# A look at the mean nearest-neighbour distance and extinction coefficient at 589 nm of crystals that contain zinc

I ran r2SCAN calculations in VASP 6.6.1 for 10 crystals that contain zinc, and the table collects the resulting mean nearest-neighbour distance and extinction coefficient at 589 nm. Unlike the other values, the mean atomic mass comes straight from the chemical formula.

```
crystal          structure  mean nearest-neighbour distance (Å)  mean atomic mass (u)  extinction coefficient at 589 nm
ZnPb3Se4             Pm-3m                                3.007                 125.4                             2.400
ZnIn2SnSb4            Amm2                                2.739                 112.6                             1.305
ZnBePb2As4           I-42m                                2.418                  98.6                             2.017
ZnCuAgSiSe4            I-4                                2.381                  72.6                             0.465
Zn2Cu4SiGeSe8         Amm2                                2.374                  69.8                             0.637
Mg5ZnO6              P-6m2                                2.008                  23.6                             0.000
ZnO            zinc blende                                1.976                  40.7                             0.333
Zn4SiGeO8              I-4                                1.774                  35.0                             0.000
ZnCdC2N4             P-3m1                                1.492                  32.2                             0.000
ZnCN2                 R-3m                                1.465                  26.4                             0.000
```

The 3 crystals that contain oxygen average 0.111 in extinction coefficient at 589 nm. The remaining ones average 0.975. Crystals with a higher extinction coefficient at 589 nm mostly turn out to have a higher mean atomic mass as well. The tendency does not hold for ZnBePb2As4 compared with ZnIn2SnSb4. Although the extinction coefficient at 589 nm of ZnBePb2As4 is higher (2.017 against 1.305), its mean atomic mass, 98.6 u, is lower than the 112.6 u of ZnIn2SnSb4.